What follows is a set of 10 crystals that contain silver, with the Fermi velocity and density of each worked out by calculation with r2SCAN in VASP.

\begin{tabular}{lrrr}
\hline
crystal & structure & mean Fermi velocity (×10⁵ m/s) & density (g/cm³) \\
\hline
InAg2Sn & Cmmm & 11.969 & 8.83 \\
InAg2Sn & P4/mmm & 11.901 & 8.84 \\
CuAg & P3m1 & 11.873 & 9.74 \\
AgAu2Sn & F-43m & 9.894 & 13.47 \\
InCoAgAu & F-43m & 9.676 & 11.67 \\
GaAgSi & half-Heusler & 9.376 & 6.19 \\
Ag2P & P6/mmm & 7.839 & 7.79 \\
InCuAgIr & Pmmm & 7.205 & 12.65 \\
LaInAg2 & Heusler & 6.660 & 8.36 \\
Co2CuAg & P-6m2 & 5.477 & 9.30 \\
\hline
\end{tabular}

As far as this table goes, the density and the Fermi velocity seem to be unrelated. No crystal in the table has a density above that of AgAu2Sn, which comes to 13.47 g/cm³, and none falls below that of GaAgSi, at 6.19 g/cm³.